The minimum optical phonon frequency, mean nearest-neighbour distance and density of crystals of space group R-3m that contain sulfur

The table covers 14 crystals of space group R-3m that contain sulfur. For each one it lists the minimum optical phonon frequency, mean nearest-neighbour distance and density, as calculated in MACE 0.3.16 with MACE-MPA-0.

| crystal | min. optical phonon at Γ (cm⁻¹) | mean nearest-neighbour distance (Å) | density (g/cm³) |
|---|---|---|---|
| Ge7Se5S2 | −60 | 2.788 | 5.22 |
| AgBiS2 | 53 | 2.822 | 6.97 |
| Li2Pd3SN8 | 32 | 1.889 | 5.37 |
| Pb2SO | −124 | 2.755 | 8.64 |
| Sn2Se3S | 49 | 2.691 | 5.21 |
| Co3PtSiS2 | −113 | 2.278 | 8.08 |
| NaPt2S3 | 66 | 2.478 | 6.73 |
| HgPbS2 | 27 | 2.850 | 8.19 |
| LiMnS2 | 130 | 2.481 | 3.28 |
| CsCrS2 | 71 | 2.694 | 4.51 |
| InAgS2 | 53 | 2.708 | 5.82 |
| NaCrS2 | 135 | 2.546 | 3.17 |
| Hg4SnS5 | −108 | 2.777 | 8.05 |
| MoSn3S8 | −46 | 2.521 | 4.20 |

The highest minimum optical phonon frequency in the table belongs to NaCrS2, at 135 cm⁻¹, and the lowest to Pb2SO, at −124 cm⁻¹. A higher density usually goes with a lower minimum optical phonon frequency in this table. This is a tendency, and it has exceptions. The tendency does not hold everywhere. Take NaPt2S3 and MoSn3S8: NaPt2S3 has the higher density, 6.73 g/cm³ against 4.20 g/cm³, but its minimum optical phonon frequency of 66 cm⁻¹ is higher than the −46 cm⁻¹ of MoSn3S8. Co3PtSiS2 and HgPbS2 have nearly the same density, 8.08 g/cm³ and 8.19 g/cm³, but clearly different minimum optical phonon frequencies: −113 cm⁻¹ and 27 cm⁻¹. A word on the signs in the phonon table: by convention, imaginary frequencies are listed as negative numbers, and any such mode means that the structure is not stable in this form.